Crystals of two elements and their degree of spin polarisation near the Fermi level, volume per atom and net spin moment per atom

The table below lists the degree of spin polarisation near the Fermi level, volume per atom and net spin moment per atom of 6 crystals of two elements, calculated with PBEsol in SIESTA.

\begin{tabular}{lrrrr}
\hline
crystal & structure & degree of spin polarisation (\%) & volume per atom (Å³) & net moment per atom (μB) \\
\hline
FePt & R-3m & 53.33 & 13.550 & 1.6 \\
Co2Pd & I4/mmm & 62.20 & 11.930 & 1.2 \\
FePt3 & R-3m & 0.69 & 14.341 & 0.9 \\
NiAu & R-3m & 68.38 & 14.169 & 0.2 \\
FeCo2 & C2/m & 54.99 & 10.742 & 1.9 \\
FeCu & WC type & 34.68 & 11.225 & 1.2 \\
\hline
\end{tabular}

Among these crystals, the largest volume per atom belongs to FePt3, at 14.341 Å³, and the smallest to FeCo2, at 10.742 Å³. Where the volume per atom is larger, the net spin moment per atom is in most cases smaller. This does not hold for FePt and FeCu. The volume per atom of FePt is larger (13.550 Å³ against 11.225 Å³), while its net spin moment per atom is larger (1.6 μB against 1.2 μB).